### The Fermi velocity and elastic constant C11 of crystals that contain tantalum

Using PBE in the unnamed code, I worked out the Fermi velocity and elastic constant C11 for 12 crystals that contain tantalum, and these calculated values make up the table below.

| crystal | structure | mean Fermi velocity (×10⁵ m/s) | C11 (GPa) |
|---|---|---|---|
| TaAlCu2 | P4mm | 5.70 | 242 |
| TaAl3 | I4/mmm | 3.46 | 248 |
| TaCo | CsCl type | 3.16 | 306 |
| Ta2SiC | P4/mmm | 6.70 | 363 |
| TaNbN2 | P4/mmm | 8.42 | 477 |
| TaNbN2 | P-3m1 | 4.42 | 495 |
| TiTaN2 | R-3m | 7.90 | 500 |
| TaCrC2 | P4/mmm | 3.35 | 532 |
| HfTaC2 | P4/mmm | 7.94 | 535 |
| TaMoC2 | P4/mmm | 6.73 | 579 |
| TaVC2 | P4/mmm | 5.18 | 588 |
| TaN | NiAs type | 4.09 | 638 |

The elastic constant C11 is highest for TaN, at 638 GPa, and lowest for TaAlCu2, at 242 GPa. For these crystals, the elastic constant C11 and the Fermi velocity seem to vary independently of each other. TaNbN2 (P-3m1) (elastic constant C11 495 GPa) and TiTaN2 (elastic constant C11 500 GPa) are nearly identical in elastic constant C11 but not in Fermi velocity, which is 4.42 ×10⁵ m/s and 7.90 ×10⁵ m/s respectively.